Calculation of distance to the site's neighbours and change in volume per atom for point defects in crystals that contain iridium

The distance to the site's neighbours and change in volume per atom of 8 point defects in crystals that contain iridium were obtained from SevenNet-0 calculations performed with SevenNet and are collected in the table.

```
crystal     crystal structure                      defect  mean distance to neighbours (Å)  change in volume (%)
IrWO4                    Cmmm  Cr-doped, cell of 24 atoms                           2.0371                -1.355
Lu2AgIrBi2                R3m  Co-doped, cell of 24 atoms                           2.8118                -1.183
Al4Co3Ir               P4/mmm                    8.33% Mn                           2.5078                 0.385
IrRu                     R-3m  Ni-doped, cell of 32 atoms                           2.6935                -0.537
SmScIr4                 F-43m                      25% Fe                           2.5391                -5.797
Cr3Ir                   Pm-3n                      25% Au                           2.6893                 2.281
ScIr2             cubic Laves                    6.25% Pt                           2.6387                 0.203
Ti3Ir                   Pm-3n  Fe-doped, cell of 32 atoms                           2.7474                -0.815
```

No clear relation between the distance to the site's neighbours and the change in volume per atom is apparent in this table. Of all entries, Co-doped Lu2AgIrBi2 has the largest distance to the site's neighbours and Cr-doped IrWO4 the smallest, with 2.8118 Å and 2.0371 Å respectively.